Overview of point defects in crystals that contain aluminium with calculated outward shift of the neighbours and defect formation energy

We calculate the outward shift of the neighbours and defect formation energy of 9 point defects in crystals that contain aluminium with PET-OMat-S, using UPET, and collect the values in the table below.

```
crystal      crystal structure                                              defect  mean outward shift of neighbours (Å)  defect formation energy (eV)
Al2SbP                    P3m1                  Sb-on-P antisite, cell of 36 atoms                                  0.21                          0.70
AlWBi                     I4mm                  Bi-on-W antisite, cell of 27 atoms                                  0.07                          2.09
AlCu3               Cu3Au type   Al-on-Cu antisite (site 2 of 2), cell of 32 atoms                                  0.01                          0.73
TiTaAl12Mo2             I4/mmm                 Ta-on-Mo antisite, cell of 32 atoms                                  0.01                         -0.16
AlGa3InSb5                 R3m   Al-on-Ga antisite (site 2 of 3), cell of 30 atoms                                  0.00                         -0.01
YAlRu3Si                 P-6m2                 Ru-on-Al antisite, cell of 36 atoms                                 -0.01                          1.75
Zr6Al2Fe                 P-62m  Fe-on-Zr antisite (13-fold site), cell of 27 atoms                                 -0.05                          1.38
GaAlP2                   P-4m2          P vacancy (next to 4 Al), cell of 31 atoms                                 -0.10                          3.78
Mg17Al6Tl6                  C2          Mg vacancy (site 7 of 9), cell of 28 atoms                                 -0.18                          0.12
```

Sorting by outward shift of the neighbours leaves the defect formation energy without a recognizable pattern. The outward shift of the neighbours ranges from -0.18 Å for the Mg vacancy in Mg17Al6Tl6 to 0.21 Å for the Sb-on-P antisite in Al2SbP.